We calculated the minimum direct gap, ionisation energy and electron affinity of 18 films with (001) faces with PBE0@PBE, using GPAW, and list them in the following table. Before the property calculations, each structure was relaxed with PBE.

| crystal | crystal structure | film | minimum direct gap (eV) | ionisation energy (eV) | electron affinity (eV) |
|---|---|---|---|---|---|
| MgF2(001) | rutile | 7.7 Å | 8.87 | 10.1 | 1.235 |
| GeO2(001) | – | 11 Å, O at the surface | 4.64 | 9.9 | 5.300 |
| SiO2(001) | P4_12_12 | 7.1 Å | 6.23 | 9.9 | 3.701 |
| ZrGeO4(001) | I4_1/a | 10.7 Å | 6.39 | 9.2 | 2.884 |
| NbInO4(001) | P2/c | 5.2 Å | 5.23 | 8.6 | 3.439 |
| ZrHfO4(001) | P2_1/c | 10.8 Å | 6.08 | 8.1 | 2.039 |
| TaNO(001) | P2_1/c | 7.7 Å | 3.98 | 7.9 | 4.086 |
| Ge3SeO5(001) | – | 11 Å, Se at the surface | 3.15 | 7.5 | 4.361 |
| SrI2(001) | Pnma | 8.5 Å | 4.05 | 7.4 | 3.391 |
| AgCl(001) | rock salt | 8.4 Å | 4.84 | 7.1 | 3.751 |
| SnS2(001) | Fd-3m | 5.3 Å | 2.84 | 7.0 | 4.215 |
| TlBr(001) | rock salt | 6.8 Å | 4.60 | 6.5 | 1.933 |
| Na3PSe4(001) | P-42_1c | 11.2 Å | 3.21 | 6.5 | 3.285 |
| Ta3N5(001) | Cmcm | 10.3 Å | 3.22 | 5.8 | 2.816 |
| PbS(001) | rock salt | 6.0 Å | 2.96 | 5.3 | 2.367 |
| PbSe(001) | rock salt | 12.4 Å | 2.03 | 5.1 | 3.124 |
| SiGe6(001) | C2/m | 9.2 Å, H-capped | 2.36 | 5.1 | 3.046 |
| KNaTe(001) | Pnma | 4.7 Å | 3.20 | 4.1 | 0.901 |

Values of ionisation energy range from 4.1 eV for KNaTe(001) to 10.1 eV for MgF2(001). The ionisation energy is usually higher where the minimum direct gap is larger. The trend does not hold for TlBr(001) and Ge3SeO5(001), among others: TlBr(001) has the larger minimum direct gap of the two (4.60 eV against 3.15 eV) but a lower ionisation energy (6.5 eV against 7.5 eV). Grouping the crystals by whether they contain oxygen gives a mean ionisation energy of 8.7 eV for the 7 that do and 6.4 eV for the others. Ge3SeO5(001) and KNaTe(001) have nearly the same minimum direct gap, 3.15 eV and 3.20 eV, but their ionisation energy differs clearly, 7.5 eV against 4.1 eV.